**Computed maximum atomic spin moment, lattice parameter a and formation energy of crystals of space group Cccm that contain oxygen**

The maximum atomic spin moment, lattice parameter a and formation energy given here for 8 crystals of space group Cccm that contain oxygen were obtained by calculation, using PBE+U as implemented in VASP. The column with the mean atomic mass is derived from the formula of each crystal rather than calculated.

| crystal | max. spin moment of an atom (μB) | a (Å) | mean atomic mass (u) | formation energy (eV/atom) |
|---|---|---|---|---|
| CsNiAgO2 | 1.7 | 10.05 | 66.29 | −0.78 |
| RbNiAgO2 | 1.8 | 9.51 | 56.81 | −0.85 |
| KNiAgO2 | 1.8 | 9.26 | 47.53 | −0.88 |
| RbTlNiO2 | 1.8 | 10.02 | 76.11 | −0.92 |
| KNaCoO2 | 2.6 | 9.34 | 30.60 | −1.44 |
| RbNaMnO2 | 4.5 | 9.69 | 39.08 | −1.67 |
| CaFeCO4 | 3.7 | 8.91 | 24.56 | −2.25 |
| BaFeBO4 | 4.2 | 9.28 | 38.28 | −2.65 |

The mean atomic mass and the lattice parameter a tend to go together in this table: a higher mean atomic mass usually comes with a larger lattice parameter a. Compare KNiAgO2 with KNaCoO2. Although KNiAgO2 has the higher mean atomic mass (47.53 u, against 30.60 u for KNaCoO2), its lattice parameter a of 9.26 Å is smaller than the 9.34 Å of KNaCoO2.